We list below the band gap and ionisation energy of 8 films with (10-10) faces. None of these numbers is measured: all come from RPBE calculations run in SIESTA. Before these calculations, the structures were relaxed with a different method, PBE.

```
crystal,crystal structure,film,band gap (eV),ionisation energy (eV)
Ca2PbF6(10-10),P-3m1,7.0 Å,4.802,6.57
BN(10-10),wurtzite,13.3 Å,3.891,6.37
MgCdSe2(10-10),P6_3mc,3.7 Å,2.526,5.74
Mg3Cd3Te2SeS3(10-10),P31m,19.5 Å,1.757,5.70
GaAs(10-10),wurtzite,10.6 Å,1.078,4.74
BP(10-10),wurtzite,13.9 Å,0.591,4.89
InN(10-10),wurtzite,12.4 Å,0.351,4.90
TlBiTe2(10-10),R-3m,6.6 Å,0.148,4.19
```

The band gap ranges from 0.148 eV for TlBiTe2(10-10) up to 4.802 eV for Ca2PbF6(10-10). In most of the table, the band gap grows with the ionisation energy, so that a higher ionisation energy tends to come with a larger band gap. One exception: InN(10-10) has a higher ionisation energy than GaAs(10-10) (4.90 eV against 4.74 eV), while its band gap is smaller (0.351 eV against 1.078 eV).